# Films that contain lithium: mean nearest-neighbour distance, ionisation energy and minimum direct gap

For 8 films that contain lithium, we calculated the mean nearest-neighbour distance, ionisation energy and minimum direct gap with LDA, running Quantum ESPRESSO. Here is what came out.

| crystal | crystal structure | film | mean nearest-neighbour distance (Å) | ionisation energy (eV) | minimum direct gap (eV) |
|---|---|---|---|---|---|
| LiAsO3(11-20) | R-3 | 9.6 Å | 1.8151 | 7.73 | 2.878 |
| LiGaO2(11-20) | R-3m | 5.8 Å | 1.8870 | 6.28 | 2.618 |
| LiTaO3(11-20) | R3c | 7.6 Å | 1.8878 | 7.29 | 3.096 |
| LiNbO3(0001) | R-3 | 13.9 Å | 1.9109 | 6.99 | 3.978 |
| LiF(001) | rock salt | 13.7 Å | 1.9416 | 8.04 | 7.269 |
| Li2HfO3(100) | C2/m | 14.0 Å | 1.9722 | 6.28 | 4.669 |
| Li3Zn2SbO6(010) | C2/m | 9.0 Å | 1.9800 | 6.05 | 2.616 |
| LiZnSb(11-20) | P6_3mc | 6.5 Å | 2.6297 | 4.63 | 0.747 |

The minimum direct gap is largest for LiF(001) and smallest for LiZnSb(11-20), with values of 7.269 eV and 0.747 eV. On the whole, the ionisation energy follows the minimum direct gap upward, although some crystals may not fit the trend. The trend does not hold for Li2HfO3(100) compared with LiAsO3(11-20). With 4.669 eV against 2.878 eV, Li2HfO3(100) has the larger minimum direct gap, but its ionisation energy of 6.28 eV is lower than that of LiAsO3(11-20), which is 7.73 eV.